# Surface energy and mean nearest-neighbour distance results for films that contain germanium

The table below lists the surface energy and mean nearest-neighbour distance of 9 films that contain germanium, calculated with SevenNet-0 in SevenNet.

```
crystal       crystal structure    film  surface energy (J/m²)  mean nearest-neighbour distance (Å)
BaGeO3(001)          P2_12_12_1  19.3 Å                    0.4                               1.9456
Ni2SiGe(010)             Pmn2_1  16.2 Å                    1.3                               2.3430
FeSiGe(010)                Ima2   8.5 Å                    1.0                               2.3451
NiGe(100)                  Pnma   5.4 Å                    1.2                               2.3597
Ni2Ge(001)                 Pnma  14.6 Å                    1.4                               2.3913
Pt2SiGe(010)             P2_1/m   7.3 Å                    0.8                               2.4152
FeCo2Ge(110)            Heusler   4.0 Å                    2.0                               2.4309
FeGe(10-10)              P6/mmm  10.0 Å                    1.4                               2.4398
GeTe(11-20)                 R3m   8.5 Å                    0.3                               2.7688
```

The data showed no consistent trend between the mean nearest-neighbour distance and the surface energy.